# Table of change in volume per atom, density of states near the Fermi level and distance to the site's neighbours for point defects in crystals that contain tungsten

rVV10 calculations in the unnamed code supplied the change in volume per atom, density of states near the Fermi level and distance to the site's neighbours of the 10 point defects in crystals that contain tungsten in the following table.

| crystal | crystal structure | defect | change in volume (%) | DOS within 0.4 eV of the Fermi level (states/eV per atom) | mean distance to neighbours (Å) |
|---|---|---|---|---|---|
| ReW3SeS7 | P3m1 | Te-doped, cell of 36 atoms | 2.040 | 0.227 | 2.7557 |
| NbWS4 | P-6m2 | Sb-doped, cell of 24 atoms | 3.107 | 0.244 | 2.6407 |
| NbW3Se8 | P-6m2 | I-doped, cell of 36 atoms | 1.019 | 0.298 | 2.8547 |
| TaWO4 | P-6m2 | Nb-doped, cell of 24 atoms | 0.116 | 0.335 | 2.1047 |
| W2N3 | P6_3/mmc | Cr-doped, cell of 40 atoms | -0.903 | 0.433 | 2.0971 |
| NbWSe4 | P-6m2 | As-doped, cell of 24 atoms | -0.205 | 0.446 | 2.6116 |
| Hf3WSe8 | Pmm2 | As-doped, cell of 24 atoms | -0.400 | 0.447 | 2.6609 |
| TaWSe3S | P3m1 | Sb-doped, cell of 24 atoms | 4.087 | 0.481 | 2.7079 |
| V3WTe4S4 | P3m1 | 6.25% I | 0.240 | 0.530 | 2.7056 |
| HfWTe2S2 | P3m1 | Sb-doped, cell of 24 atoms | 0.251 | 0.552 | 2.8361 |

As far as this table goes, the density of states near the Fermi level does not follow the change in volume per atom in any clear way. The highest density of states near the Fermi level belongs to Sb-doped HfWTe2S2 (0.552 states/eV per atom) and the lowest to Te-doped ReW3SeS7 (0.227 states/eV per atom). A mean density of states near the Fermi level of 0.329 states/eV per atom is found for the 3 crystals that contain niobium, and of 0.429 states/eV per atom for the rest.